The table lists densities of states at the Fermi level for 9 crystals that contain tungsten, calculated with PBE in SIESTA. Unlike the other columns, the mean atomic mass is fixed by the formula alone.

| crystal | structure | mean atomic mass (u) | DOS at the Fermi level (states/eV per atom) |
|---|---|---|---|
| TiW | Cmmm | 116 | 1.50 |
| AlRu3W3Si2 | P-62m | 104 | 0.69 |
| Nb2NiWMo4 | P4/mmm | 102 | 1.24 |
| Ta2WC3 | P-3m1 | 97 | 0.40 |
| WO2 | P4_2/mnm | 72 | 0.26 |
| HfWO4 | Cmmm | 71 | 0.83 |
| WSnS5 | I4mm | 66 | 0.47 |
| WMoO4 | Cmmm | 57 | 0.31 |
| VWO5 | I4mm | 45 | 0.32 |

The highest density of states at the Fermi level belongs to TiW, at 1.50 states/eV per atom, and the lowest density of states at the Fermi level to WO2, at 0.26 states/eV per atom. A higher density of states at the Fermi level generally goes with a higher mean atomic mass here, though not in every case. The tendency fails for HfWO4 compared with Ta2WC3. Its density of states at the Fermi level is higher (0.83 states/eV per atom against 0.40 states/eV per atom), but its mean atomic mass is lower (71 u against 97 u). A further exception is WSnS5 compared with WO2. The density of states at the Fermi level of WSnS5 (0.47 states/eV per atom) is higher than that of WO2 (0.26 states/eV per atom), but its mean atomic mass (66 u) is lower than that of WO2 (72 u). If the table is split, the 4 crystals that contain oxygen come to a mean density of states at the Fermi level of 0.43 states/eV per atom, the rest to 0.86 states/eV per atom.